## Computed values of density, mean nearest-neighbour distance, minimum optical phonon frequency and maximum zone-centre phonon frequency without LO shift: crystals that contain oxygen

This table contains calculated density, mean nearest-neighbour distance, minimum optical phonon frequency and maximum zone-centre phonon frequency without LO shift for 9 crystals that contain oxygen. Method: PET-OMat-S. Program: UPET.

| crystal | structure | density (g/cm³) | mean nearest-neighbour distance (Å) | min. optical phonon at Γ (cm⁻¹) | max. phonon at Γ, no LO shift (cm⁻¹) |
|---|---|---|---|---|---|
| Ta3VO10 | Pmm2 | 7.2 | 1.90 | -449.52 | 883.07 |
| NbMn2MoO8 | Pm | 5.1 | 1.93 | 39.43 | 737.69 |
| HfGeO4 | Pmmn | 8.0 | 1.95 | -98.62 | 753.59 |
| HfCd2GeO6 | R3 | 8.0 | 2.01 | 61.03 | 739.49 |
| Sc2MnFeO6 | Fm-3m | 4.7 | 2.03 | -367.58 | 796.37 |
| ZrHf2MoO8 | Pmm2 | 8.4 | 2.09 | 53.89 | 652.95 |
| Ca2TaFeO6 | P4/mmm | 5.5 | 2.09 | -80.12 | 779.10 |
| LuAgO2 | R-3m | 8.3 | 2.12 | 75.08 | 598.90 |
| SrCaHfRuO6 | F-43m | 6.4 | 2.16 | -167.61 | 832.44 |

Of all entries, LuAgO2 has the highest minimum optical phonon frequency, 75.08 cm⁻¹, and Ta3VO10 the lowest minimum optical phonon frequency, -449.52 cm⁻¹. The table shows a tendency for the minimum optical phonon frequency to be lower in crystals whose maximum zone-centre phonon frequency without LO shift is higher. Against the trend, HfCd2GeO6, although its maximum zone-centre phonon frequency without LO shift (739.49 cm⁻¹) is higher than that of NbMn2MoO8 (737.69 cm⁻¹), has a minimum optical phonon frequency of 61.03 cm⁻¹, which is higher than the 39.43 cm⁻¹ of NbMn2MoO8. The table reports imaginary phonon frequencies as negative values. Any such value shows that the structure is not stable in its present form.